We calculated the Young's modulus, Poisson's ratio and Debye temperature of 10 crystals of space group Cmmm that contain tungsten with EAM, using LAMMPS, and the results are listed below.

| crystal | Young's modulus (GPa) | Poisson's ratio | elastic Debye temperature (K) |
|---|---|---|---|
| CoW7 | 347.61 | 0.2802 | 365.5 |
| TaW7 | 367.94 | 0.2904 | 360.9 |
| WMo | 362.24 | 0.2934 | 408.9 |
| TaW5 | 359.85 | 0.2935 | 355.0 |
| TaW4Mo3 | 337.08 | 0.2986 | 380.4 |
| TaW3 | 333.16 | 0.2992 | 343.8 |
| TaWMo4 | 305.63 | 0.3056 | 397.1 |
| Ti3TaW4 | 216.49 | 0.3087 | 326.6 |
| TaW | 274.99 | 0.3149 | 313.2 |
| ZrW | 146.32 | 0.3574 | 264.8 |

If you compare pairs of crystals, the one with the higher Young's modulus mostly has the lower Poisson's ratio. The tendency does not hold for WMo and CoW7. The Young's modulus of WMo is 362.24 GPa and that of CoW7 is 347.61 GPa, but the Poisson's ratio of WMo (0.2934) is higher than that of CoW7 (0.2802). Among these crystals, ZrW has the highest Poisson's ratio (0.3574) and CoW7 the lowest (0.2802).